# Fermi velocity and density of states near the Fermi level across a set of crystals of space group P4/mmm

For 8 crystals of space group P4/mmm the table gives Fermi velocity and density of states near the Fermi level. The numbers were calculated with LDA (VWN), run in FLEUR. We used structures already relaxed with PBEsol and did not relax them again. The formula alone gives the mean atomic mass. It does not depend on the calculations.

| crystal | mean atomic mass (u) | mean Fermi velocity (×10⁵ m/s) | DOS within 0.2 eV of the Fermi level (states/eV per atom) |
|---|---|---|---|
| Hf2MnCo | 118 | 2.741 | 0.574 |
| CdHgO2 | 86 | 3.678 | 0.171 |
| NiMo | 77 | 4.018 | 1.042 |
| LaMnAg2 | 102 | 3.940 | 0.766 |
| TiNiSi2 | 41 | 4.310 | 0.473 |
| CoRuSi2 | 54 | 4.221 | 0.425 |
| NiRu | 80 | 3.902 | 1.305 |
| CeHfN2 | 87 | 4.100 | 0.692 |

Looking at Fermi velocity, the range runs from 2.741 ×10⁵ m/s for Hf2MnCo up to 4.310 ×10⁵ m/s for TiNiSi2. Crystals with a higher Fermi velocity tend to have a lower mean atomic mass, though not in every case. Take LaMnAg2 and CdHgO2: the Fermi velocity is higher for LaMnAg2 (3.940 ×10⁵ m/s against 3.678 ×10⁵ m/s), but the mean atomic mass is higher (102 u against 86 u). CeHfN2 and NiRu likewise go against the tendency. Although CeHfN2 has a higher Fermi velocity than NiRu (4.100 ×10⁵ m/s and 3.902 ×10⁵ m/s), the mean atomic mass of CeHfN2 is higher (87 u and 80 u).